Results for films that contain tellurium: ionisation energy, electron affinity and band gap

Below are 8 films that contain tellurium with their ionisation energy, electron affinity and band gap, each calculated with rev-vdW-DF2 using CP2K 2026.2. The crystal structures were relaxed beforehand with PBEsol.

| crystal | crystal structure | film | ionisation energy (eV) | electron affinity (eV) | band gap (eV) |
|---|---|---|---|---|---|
| GeSnSb2Te3Se2(010) | Cm | 5.9 Å | 4.57 | 3.809 | 0.8 |
| Ge4SnTe5(010) | Cm | 6.3 Å | 4.68 | 4.290 | 0.4 |
| Cd5TeSe2S2(100) | Imm2 | 4.3 Å | 5.84 | 3.835 | 2.0 |
| Cu2GeTe3(100) | Imm2 | 4.3 Å | 4.56 | 4.085 | 0.5 |
| GeSnTe2(010) | Cm | 4.3 Å | 4.44 | 3.928 | 0.5 |
| CdHgTeSe(11-20) | R3m | 8.9 Å | 5.31 | 4.525 | 0.8 |
| BaAl2Te4(100) | I422 | 8.5 Å | 5.50 | 3.510 | 2.0 |
| LiBiTeSe(100) | Pmn2_1 | 8.9 Å | 5.00 | 4.334 | 0.7 |

On the whole, a higher ionisation energy goes with a larger band gap, but not in every case. The trend does not hold for Ge4SnTe5(010) and Cu2GeTe3(100). With 4.68 eV against 4.56 eV, Ge4SnTe5(010) has the higher ionisation energy, and still its band gap, at 0.4 eV, is smaller than that of Cu2GeTe3(100), at 0.5 eV. If we split the table, the 4 crystals that contain germanium come to a mean band gap of 0.6 eV, compared with 1.4 eV for the remaining ones.